This table reports calculated mean nearest-neighbour distance, bulk modulus and band gap for 8 crystals that contain calcium. The calculations used PBE in VASP. Whether each of these crystals can actually be made is not shown by such calculations. Some are known only on paper.

```json
[
  {"crystal": "Ca2WSeO8", "structure": "I-4", "mean nearest-neighbour distance (Å)": 1.8626, "bulk modulus (GPa)": 75.65, "band gap (eV)": 3.759},
  {"crystal": "CsCaH3", "structure": "cubic perovskite", "mean nearest-neighbour distance (Å)": 2.5031, "bulk modulus (GPa)": 23.45, "band gap (eV)": 3.152},
  {"crystal": "Ba2CaMoO6", "structure": "I4/m", "mean nearest-neighbour distance (Å)": 2.1473, "bulk modulus (GPa)": 110.02, "band gap (eV)": 2.207},
  {"crystal": "Ca4SnPbO8", "structure": "P2/m", "mean nearest-neighbour distance (Å)": 2.2170, "bulk modulus (GPa)": 110.12, "band gap (eV)": 1.933},
  {"crystal": "CaZrAl2O6", "structure": "P4/mmm", "mean nearest-neighbour distance (Å)": 1.9846, "bulk modulus (GPa)": 196.72, "band gap (eV)": 1.749},
  {"crystal": "Ca3GeO", "structure": "Pm-3m", "mean nearest-neighbour distance (Å)": 2.5675, "bulk modulus (GPa)": 57.91, "band gap (eV)": 0.000},
  {"crystal": "CaGe2", "structure": "CdI2 type", "mean nearest-neighbour distance (Å)": 2.7306, "bulk modulus (GPa)": 50.00, "band gap (eV)": 0.000},
  {"crystal": "Sr5Ca3", "structure": "I4/mmm", "mean nearest-neighbour distance (Å)": 4.1274, "bulk modulus (GPa)": 13.36, "band gap (eV)": 0.000}
]
```

In most cases, the mean nearest-neighbour distance is smaller where the bulk modulus is higher. The tendency does not hold for Ca4SnPbO8 relative to Ca2WSeO8: with 110.12 GPa against 75.65 GPa, Ca4SnPbO8 has the higher bulk modulus, but its mean nearest-neighbour distance of 2.2170 Å is larger than that of Ca2WSeO8, 1.8626 Å. The mean nearest-neighbour distance ranges from 1.8626 Å for Ca2WSeO8 to 4.1274 Å for Sr5Ca3.